# Calculated density, lattice parameter a and minimum direct gap for crystals of space group Pbca

Using PBEsol in VASP, we computed the density, lattice parameter a and minimum direct gap of 6 crystals of space group Pbca. The table summarizes these results. The mean atomic mass follows from the composition. It is not an output of the calculations.

```
crystal,density (g/cm³),a (Å),mean atomic mass (u),minimum direct gap (eV)
SiO2,4.09,4.695,20.03,5.683
TiO2,4.14,5.127,26.62,2.319
ZnSeO3,4.75,6.195,38.47,4.056
GeO2,5.91,5.010,34.88,1.990
ZnAs,6.11,5.635,70.15,0.650
CoSbS,7.25,5.751,70.92,0.299
```

A larger lattice parameter a usually goes with a higher mean atomic mass in this set. The trend does not hold for TiO2 and GeO2. TiO2 has a lattice parameter a of 5.127 Å, which is larger than the 5.010 Å of GeO2. Its mean atomic mass of 26.62 u is still lower than the 34.88 u of GeO2. At 6.195 Å, ZnSeO3 shows the largest lattice parameter a of the set. SiO2 shows the smallest, with 4.695 Å.